# Computed electron affinity and minimum direct gap of films that contain oxygen

For 13 films that contain oxygen we compute the electron affinity and minimum direct gap with SCAN in VASP 6.6.1. The table gives the values. The structures come from a prior relaxation with PBEsol.

<table>
<tr><th>crystal</th><th>crystal structure</th><th>film</th><th>electron affinity (eV)</th><th>minimum direct gap (eV)</th></tr>
<tr><td>BeO(11-20)</td><td>wurtzite</td><td>13.5 Å</td><td>0.9</td><td>6.83</td></tr>
<tr><td>AlIn2Cu3O6(100)</td><td>C2/m</td><td>7.0 Å</td><td>5.5</td><td>0.36</td></tr>
<tr><td>Al3GaO6(0001)</td><td>–</td><td>9 Å, Ga at the surface</td><td>2.2</td><td>4.51</td></tr>
<tr><td>HfSiO4(010)</td><td>Cmmm</td><td>13.0 Å</td><td>5.6</td><td>1.95</td></tr>
<tr><td>GeSnO4(100)</td><td>Cmmm</td><td>12.9 Å</td><td>7.2</td><td>1.18</td></tr>
<tr><td>Mg4ZnO5(100)</td><td>C2/m</td><td>4.3 Å</td><td>3.8</td><td>0.80</td></tr>
<tr><td>LiIO3(10-10)</td><td>P6_3</td><td>14.0 Å</td><td>2.8</td><td>4.00</td></tr>
<tr><td>SiGeSn2O8(010)</td><td>Cmm2</td><td>9.6 Å</td><td>6.4</td><td>1.15</td></tr>
<tr><td>LuVO4(001)</td><td>I4_1/a</td><td>11.0 Å</td><td>4.9</td><td>2.85</td></tr>
<tr><td>SiGeO4(110)</td><td>I4_1md</td><td>4.3 Å</td><td>5.4</td><td>3.71</td></tr>
<tr><td>SiO2(0001)</td><td>P3_121</td><td>16.4 Å</td><td>4.4</td><td>4.40</td></tr>
<tr><td>ZrHfO4(010)</td><td>Pc</td><td>10.1 Å</td><td>3.5</td><td>3.93</td></tr>
<tr><td>AlCoO3(10-11)</td><td>R-3</td><td>7.9 Å</td><td>5.5</td><td>1.09</td></tr>
</table>

The minimum direct gap and the electron affinity tend to run in opposite directions: where the minimum direct gap is larger, the electron affinity is usually smaller. HfSiO4(010) departs from this tendency. Its minimum direct gap is larger than that of Mg4ZnO5(100) (1.95 eV against 0.80 eV), but its electron affinity is larger (5.6 eV against 3.8 eV). The minimum direct gap is largest for BeO(11-20), at 6.83 eV, and smallest for AlIn2Cu3O6(100), at 0.36 eV.